For 13 elemental crystals, we calculated the longitudinal speed of sound and Drude plasma energy with PBEsol in GPAW, and the results are collected below.

\begin{tabular}{lrrr}
\hline
crystal & structure & longitudinal speed of sound (km/s) & Drude plasma energy (eV) \\
\hline
Si & I4\_1/amd & 7.726 & 10.714 \\
Nb & bcc & 5.027 & 9.425 \\
Ir & hcp & 5.120 & 9.393 \\
Ag & hcp & 3.925 & 9.084 \\
Ag & P6\_3/mmc & 3.923 & 8.939 \\
Au & fcc & 3.318 & 8.891 \\
Os & hcp & 5.965 & 8.613 \\
V & bcc & 6.243 & 8.334 \\
W & bcc & 5.250 & 7.787 \\
Cr & bcc & 7.738 & 7.300 \\
Ni & fcc & 6.349 & 7.277 \\
K & hcp & 2.480 & 4.267 \\
Ba & bcc & 2.136 & 3.027 \\
\hline
\end{tabular}

Knowing the Drude plasma energy of a crystal in this table tells one little about its longitudinal speed of sound. The Drude plasma energy ranges from 3.027 eV for Ba up to 10.714 eV for Si.